# Computed values for crystals of four elements: density, mean nearest-neighbour distance and band gap

The following table gives calculated values for 10 crystals of four elements: the density, mean nearest-neighbour distance and band gap, obtained with r2SCAN in the unnamed code.

| crystal | structure | density (g/cm³) | mean nearest-neighbour distance (Å) | band gap (eV) |
|---|---|---|---|---|
| Pd3Pt3SiGe2 | Pm | 13.21 | 2.468 | 0.00 |
| HfNbMo2N4 | P3m1 | 10.21 | 2.169 | 0.00 |
| Ge3SnPb3C | Amm2 | 7.32 | 2.530 | 0.00 |
| BeSnPb2Te4 | P2/m | 7.21 | 2.948 | 0.00 |
| La2Ga5In5Co | I-4m2 | 7.00 | 2.744 | 0.00 |
| NaCa2Ta3O10 | P4/mmm | 5.92 | 2.057 | 2.75 |
| Mg4SiSn3N8 | P3m1 | 4.70 | 1.938 | 0.24 |
| Al2GaSb2P | I-4m2 | 4.24 | 2.535 | 0.74 |
| SiGe3N4O2 | P1 | 4.18 | 1.728 | 3.91 |
| Al4CN2O | I-42m | 3.15 | 1.907 | 2.48 |

No crystal in the table has a density above that of Pd3Pt3SiGe2, which is 13.21 g/cm³, and none has one below that of Al4CN2O, which is 3.15 g/cm³. On the whole, the density and the band gap move in opposite directions: where the density is higher, the band gap is mostly smaller. Compare NaCa2Ta3O10 with Al2GaSb2P: the density is higher for NaCa2Ta3O10 (5.92 g/cm³) than for Al2GaSb2P (4.24 g/cm³), while the band gap of NaCa2Ta3O10 (2.75 eV) is larger than that of Al2GaSb2P (0.74 eV). This is an exception to the tendency. If we take only the 3 crystals that contain oxygen, the mean density is 4.42 g/cm³. The crystals outside this group give a mean of 7.70 g/cm³.